# Calculated work function and density of states near the Fermi level for sheets that contain niobium

For 9 sheets that contain niobium, the work function and density of states near the Fermi level were calculated with PBE using VASP 6.6.1, and the results are collected in the table.

| crystal | work function (eV) | DOS within 0.2 eV of the Fermi level (states/eV per atom) |
|---|---|---|
| NbGaS4 | 6.0 | 0.57 |
| TaNbSe2O2 | 5.9 | 0.45 |
| NbWMoS6 | 5.8 | 0.36 |
| TaNbWS6 | 5.8 | 0.33 |
| Nb2PdSe2S4 | 5.6 | 0.17 |
| HfNbMoS6 | 5.5 | 0.61 |
| TaNbTe2Se2 | 5.2 | 0.78 |
| Nb3Se4 | 5.2 | 0.67 |
| NbSnTe4 | 5.0 | 0.35 |

In this set, the work function was largest for NbGaS4, with 6.0 eV, and smallest for NbSnTe4, with 5.0 eV. The density of states near the Fermi level did not follow the work function in any clear way across these crystals. Averaged over the 5 crystals that contain sulfur, the work function was 5.7 eV. For the other crystals, the mean was 5.3 eV.